The table below gives the calculated density of states near the Fermi level and net spin moment per atom of 12 films that contain cobalt, obtained with PBEsol in the unnamed plane-wave code.

| crystal | crystal structure | film | DOS within 0.2 eV of the Fermi level (states/eV per atom) | net moment per atom (μB) |
|---|---|---|---|---|
| ZrCoH3(100) | Cmcm | 5.3 Å | 0.43 | 0.11 |
| CoPtGe2(010) | – | 7 Å, Co at the surface | 0.69 | 0.07 |
| MnCoSn(11-20) | P6_3/mmc | 4.3 Å | 0.87 | 1.45 |
| Fe5Co2Ni3(110) | P2/m | 4.3 Å | 1.02 | 1.90 |
| FeCo2(11-20) | P-6m2 | 3.7 Å | 1.08 | 2.13 |
| Fe2Co3Ni(110) | Pmm2 | 6.0 Å | 1.11 | 1.84 |
| AlFe2Co(110) | – | 8 Å, Co at the surface | 1.19 | 1.31 |
| Co2Ni2Cu(10-11) | R-3m | 8.5 Å | 1.19 | 0.94 |
| MnFe2Co(110) | P4/mmm | 3.9 Å | 1.42 | 2.49 |
| Co2Rh(10-10) | P-3m1 | 4.5 Å | 1.44 | 1.30 |
| CoRh(001) | C2/m | 7.9 Å | 1.45 | 1.23 |
| Co3Ni2Ir(10-10) | P-3m1 | 6.6 Å | 1.51 | 1.11 |

The density of states near the Fermi level ranges from 0.43 states/eV per atom for ZrCoH3(100) to 1.51 states/eV per atom for Co3Ni2Ir(10-10). Knowing the net spin moment per atom of a crystal here says little about its density of states near the Fermi level.